Computed mean nearest-neighbour distance and formation energy, crystals of space group P4/mmm

For 8 crystals of space group P4/mmm, the table gives the mean nearest-neighbour distance and formation energy as calculated with PET-OMat-S in UPET.

```
crystal    mean nearest-neighbour distance (Å)  formation energy (eV/atom)
Ni2HgSi                                 2.4952                     -0.1826
Fe6CoPt                                 2.4997                     -0.0575
Al5Ni3Cu2                               2.5105                     -0.4875
Al2CoIr                                 2.5196                     -0.7832
Mn2ZnNi                                 2.5450                     -0.0135
ZnSnSeS                                 2.7785                     -0.3628
SnPbSeS                                 3.0163                     -0.4819
GePbTeSe                                3.0476                     -0.1925
```

The mean nearest-neighbour distance ranges from 2.4952 Å for Ni2HgSi to 3.0476 Å for GePbTeSe. In this table, formation energy and mean nearest-neighbour distance show no clear relation.